**Band gap, electron affinity and ionisation energy of films that contain tellurium**

We report the band gap, electron affinity and ionisation energy of 12 films that contain tellurium. The values were obtained from LDA calculations in GPAW 26.7.0. The crystal structures had been relaxed beforehand with a different method, PBE.

| crystal | crystal structure | film | band gap (eV) | electron affinity (eV) | ionisation energy (eV) |
|---|---|---|---|---|---|
| ZnTe(11-20) | wurtzite | 6.5 Å | 2.07 | 3.64 | 5.71 |
| CdPbTeSe(11-20) | R3m | 6.5 Å | 1.55 | 3.55 | 5.11 |
| CdTe(110) | zinc blende | 11.7 Å | 1.06 | 4.43 | 5.49 |
| Hg3TeSe2(110) | – | 7 Å, Se at the surface | 0.48 | 5.11 | 5.59 |
| ZnBe3TeSe2S(010) | Cm | 15.2 Å | 1.69 | 4.21 | 5.90 |
| GeSnTeS(11-20) | R3m | 6.3 Å | 0.59 | 4.45 | 5.03 |
| Ge3TeSeS(010) | Cm | 4.0 Å | 1.08 | 4.04 | 5.12 |
| GeSnSb2Te5(010) | Cm | 12.4 Å | 0.54 | 4.12 | 4.66 |
| YTeF(100) | P4/nmm | 12.2 Å | 0.93 | 3.92 | 4.85 |
| Te5Se(100) | C2 | 11.7 Å | 0.47 | 4.74 | 5.21 |
| GeTe(001) | Pnma | 6.4 Å | 0.76 | 4.23 | 4.99 |
| Zn2Hg3Te4Se(010) | Cm | 4.5 Å | 1.63 | 3.80 | 5.42 |

The electron affinity mostly decreases as the band gap increases, so a larger band gap usually means a smaller electron affinity. CdTe(110) and GeSnSb2Te5(010) run against this tendency. CdTe(110) has the larger band gap of the two (1.06 eV against 0.54 eV), yet its electron affinity is larger (4.43 eV against 4.12 eV). The mean band gap is 1.80 eV among the 3 crystals that contain zinc and 0.83 eV among the others. Across the table, the band gap spans from 0.47 eV for Te5Se(100) up to 2.07 eV for ZnTe(11-20).